We calculate the net spin moments per atom of 10 crystals that contain vanadium with r2SCAN, using VASP 6.6.1, and collect the results in the table below. We relax the crystal structures with PBE+U before these calculations. The mean atomic mass needs no calculation, since the formula fixes it.

| crystal | net moment per atom (μB) | mean atomic mass (u) |
|---|---|---|
| Li2LaV2O7 (I4/mmm) | 0.08 | 30.6 |
| KVMnF6 (Imma) | 0.00 | 28.8 |
| V2Cd3O7 (Cmc2_1) | 0.17 | 45.9 |
| VMnP2O8 (P2_1/m) | 0.50 | 24.7 |
| NbVO4 (Pbcn) | 0.00 | 34.6 |
| VFeOF5 (P3_1) | 0.25 | 27.2 |
| VCo2SbO6 (Cmcm) | 0.00 | 38.7 |
| ScV2InO8 (P-3m1) | 0.00 | 32.5 |
| Rb2VTe3O12 (R-3m) | 0.06 | 44.3 |
| Na3V5O14 (P31m) | 0.00 | 24.9 |

We find no clear link between net spin moment per atom and mean atomic mass in these data.

These results say nothing about whether every crystal here can actually be made. Some exist only on paper.